Calculated distance to the site's neighbours, density of states near the Fermi level and change in volume per atom for point defects in crystals that contain magnesium

Below are 14 point defects in crystals that contain magnesium. For each, the distance to the site's neighbours, density of states near the Fermi level and change in volume per atom are given. The values come from PBEsol calculations in VASP 6.6.1.

| crystal | crystal structure | defect | mean distance to neighbours (Å) | DOS within 0.4 eV of the Fermi level (states/eV per atom) | change in volume (%) |
|---|---|---|---|---|---|
| MgSi2B2 | Pnnm | 25% N | 1.6357 | 0.301 | -10.6 |
| MgGePb2N4 | I-4 | Ag-doped, cell of 32 atoms | 2.2374 | 0.269 | 0.8 |
| MgSe2 | P6_3/mmc | P-doped, cell of 24 atoms | 2.2587 | 0.230 | -1.0 |
| MgCoO2 | R-3m | 25% Bi | 2.3152 | 0.335 | 11.4 |
| MgHfB4 | Pmmm | 25% Ti | 2.4523 | 0.232 | -1.8 |
| YMg2B6 | Cmmm | Hf-doped, cell of 36 atoms | 2.5161 | 0.185 | -2.0 |
| Na4MgAu | I422 | Li-doped, cell of 24 atoms | 2.7004 | 0.389 | -1.2 |
| MgNi2Sb | Heusler | Pb-doped, cell of 32 atoms | 2.7288 | 0.463 | 0.7 |
| Li2Mg3As2Se | P4/mmm | 8.33% Sb | 2.8329 | 0.210 | 1.7 |
| Mg2AsH | P4/mmm | Te-doped, cell of 32 atoms | 2.9459 | 0.066 | 2.8 |
| MgZnCu | Imma | 12.5% Cd | 2.9674 | 0.251 | -0.1 |
| MgZn2 | P6_3/mmc | Sc-doped, cell of 36 atoms | 3.0212 | 0.271 | 0.1 |
| Mg | hcp | 4.17% Si | 3.0804 | 0.399 | -2.2 |
| Mg2Sc | P6_3/mmc | Cd-doped, cell of 24 atoms | 3.1709 | 1.049 | -0.8 |

The distance to the site's neighbours is largest for Cd-doped Mg2Sc, 3.1709 Å, and smallest for MgSi2B2 with 25% N, 1.6357 Å. In this table the distance to the site's neighbours and the density of states near the Fermi level show no clear relation.